VASP 6.6.1 calculations with PW91 give the mean nearest-neighbour distance, Drude plasma energy, lattice parameter c and product of resistivity and mean free path of the 7 crystals with the hcp structure listed here.

| crystal | mean nearest-neighbour distance (Å) | Drude plasma energy (eV) | c (Å) | resistivity × mean free path (×10⁻¹⁶ Ω m²) |
|---|---|---|---|---|
| Sc | 3.21 | 3.84 | 5.14 | 8.873 |
| Ti | 2.87 | 3.84 | 4.64 | 11.652 |
| Zr | 3.19 | 3.97 | 5.19 | 13.452 |
| Hf | 3.13 | 4.16 | 5.05 | 13.845 |
| Be | 2.21 | 5.68 | 3.56 | 19.263 |
| Li | 3.06 | 6.49 | 4.99 | 9.699 |
| Mg | 3.18 | 7.74 | 5.20 | 9.496 |

Among these crystals, Mg shows the largest lattice parameter c and Be the smallest, with 5.20 Å and 3.56 Å. Crystals with a larger lattice parameter c mostly have a larger mean nearest-neighbour distance as well. Counter to this, the mean nearest-neighbour distance of Mg (3.18 Å) is smaller than that of Sc (3.21 Å), although Mg has the larger lattice parameter c (5.20 Å against 5.14 Å).